**A look at bulk modulus, estimated Vickers hardness and volume per atom in crystals that contain nitrogen**

The table below lists the bulk modulus, estimated Vickers hardness and volume per atom of 7 crystals that contain nitrogen, all calculated with PET-MAD-S 1.6 in UPET 0.3.1.

```
crystal     structure  bulk modulus (GPa)  estimated Vickers hardness (GPa)  volume per atom (Å³)
Al3Ga2BN6        P31m                 207                              20.9                  9.83
Al2Ga3InN6         Pm                 188                              15.9                 11.68
Ga3InN4         P-43m                 175                              13.9                 12.35
B4As2PN           R3m                 170                              12.8                 11.27
Al2B4P5N           Cm                 154                              17.1                 12.79
Al2PN            P3m1                 123                              10.2                 14.90
In3AsPN          P3m1                  75                               4.6                 22.90
```

As a rule, the volume per atom falls as the bulk modulus rises in this table. Not every pair fits. With a bulk modulus of 188 GPa, Al2Ga3InN6 is ahead of B4As2PN at 170 GPa, but its volume per atom of 11.68 Å³ is larger than the 11.27 Å³ of B4As2PN.